# Crystals of three elements: calculated elastic constant C12, longitudinal speed of sound, density and elastic constant C13

For 8 crystals of three elements, elastic constant C12, longitudinal speed of sound, density and elastic constant C13 were computed using EAM in LAMMPS, and the results are collected below.

| crystal | structure | C12 (GPa) | longitudinal speed of sound (km/s) | density (g/cm³) | C13 (GPa) |
|---|---|---|---|---|---|
| AlCoCu2 | R3m | 65.3 | 4.271 | 6.9 | 54.05 |
| FeNi2Cu | R3m | 103.1 | 5.106 | 8.7 | 74.53 |
| Co3NiCu | R3m | 119.3 | 5.330 | 8.9 | 92.80 |
| CoNi2Cu | I-4m2 | 140.9 | 5.487 | 8.9 | 139.78 |
| FeCoPd | P3m1 | 130.5 | 4.943 | 9.6 | 105.99 |
| CoCuPd | P-3m1 | 121.9 | 4.693 | 9.9 | 103.55 |
| Co5Ag6Au | P3m1 | 125.1 | 4.353 | 10.7 | 96.40 |
| Co2Cu2Pt | R3m | 120.6 | 4.247 | 12.1 | 95.14 |

Of all entries, CoNi2Cu has the highest elastic constant C13 (139.78 GPa) and AlCoCu2 the lowest (54.05 GPa). Broadly, where the elastic constant C12 is higher, the elastic constant C13 is higher too. Co5Ag6Au and CoCuPd go against this: Co5Ag6Au has the higher elastic constant C12 (125.1 GPa against 121.9 GPa), yet its elastic constant C13 is lower, 96.40 GPa against 103.55 GPa.